# Computed density and mean nearest-neighbour distance for crystals of space group R3m that contain arsenic

Using UPET 0.3.1 at the PET-MAD-S 1.6 level, the density and mean nearest-neighbour distance were worked out for 18 crystals of space group R3m that contain arsenic, as the table shows. Unlike the other columns, the mean atomic mass required no calculation beyond the formula.

| crystal | density (g/cm³) | mean nearest-neighbour distance (Å) | mean atomic mass (u) |
|---|---|---|---|
| B2AsN | 4.69 | 1.718 | 27.64 |
| Li4CuAgAs2 | 5.07 | 2.597 | 43.63 |
| Mg2AsBr | 2.94 | 2.549 | 50.86 |
| Al4SbAs2P | 3.57 | 2.457 | 51.31 |
| Ga5AsP4 | 4.39 | 2.366 | 54.74 |
| Ga4SbAsP4 | 4.40 | 2.399 | 59.95 |
| MgSnAsP | 3.90 | 2.552 | 62.23 |
| Mg2AsI | 3.25 | 2.603 | 62.61 |
| Ga3AlAs4 | 4.87 | 2.455 | 66.98 |
| AlIn3AsP3 | 4.49 | 2.464 | 67.41 |
| AlGa4As5 | 4.95 | 2.455 | 68.05 |
| InBAs2 | 5.58 | 2.225 | 68.87 |
| In5AsN4 | 6.65 | 2.199 | 70.50 |
| AlGaIn2As3P | 4.84 | 2.489 | 72.76 |
| Ga2In2SbAs3 | 5.47 | 2.535 | 89.45 |
| ZnSnSbAs | 5.59 | 2.597 | 95.19 |
| SnPbAs2 | 5.63 | 2.660 | 118.94 |
| HgPtAs2 | 9.26 | 2.450 | 136.38 |

Where the mean atomic mass was higher, the density was usually higher too. The tendency did not hold for Mg2AsI and B2AsN. Although Mg2AsI had the higher mean atomic mass, 62.61 u against 27.64 u, its density was lower (3.25 g/cm³ against 4.69 g/cm³).

Mg2AsI was less dense than B2AsN even though its atoms were heavier. The reason was space: each atom took up 31.945 Å³, against 9.782 Å³ in B2AsN. Since density is the mean atomic mass divided by the volume per atom, the extra room more than offset the extra mass. Among these crystals, HgPtAs2 had the highest density, at 9.26 g/cm³, and Mg2AsBr the lowest, at 2.94 g/cm³.

The calculations left open whether all of these crystals could be made. A few existed only as predictions on paper.